**Calculated values: density of states at the Fermi level and mean nearest-neighbour distance of crystals of two elements**

Listed below are the density of states at the Fermi level and mean nearest-neighbour distance of 9 crystals of two elements. All values were calculated with vdW-DF-C09 in SIESTA 5.4.2.

```
crystal  structure  DOS at the Fermi level (states/eV per atom)  mean nearest-neighbour distance (Å)
NbTe2    CdI2 type                                         0.70                                 2.81
SiTe2    CdI2 type                                         0.49                                 2.75
VTe2     CdI2 type                                         0.73                                 2.70
SnCl3        P-31m                                         1.02                                 2.66
MoSi2       I4/mmm                                         0.08                                 2.60
ZrCl3        P-31m                                         0.85                                 2.53
HfCl3        P-31m                                         0.71                                 2.50
TiCl3        P-31m                                         0.73                                 2.41
NiSi2     fluorite                                         0.30                                 2.35
```

The data show no clear connection between the density of states at the Fermi level and the mean nearest-neighbour distance. The 3 crystals that contain silicon have a mean density of states at the Fermi level of 0.29 states/eV per atom, the others one of 0.79 states/eV per atom.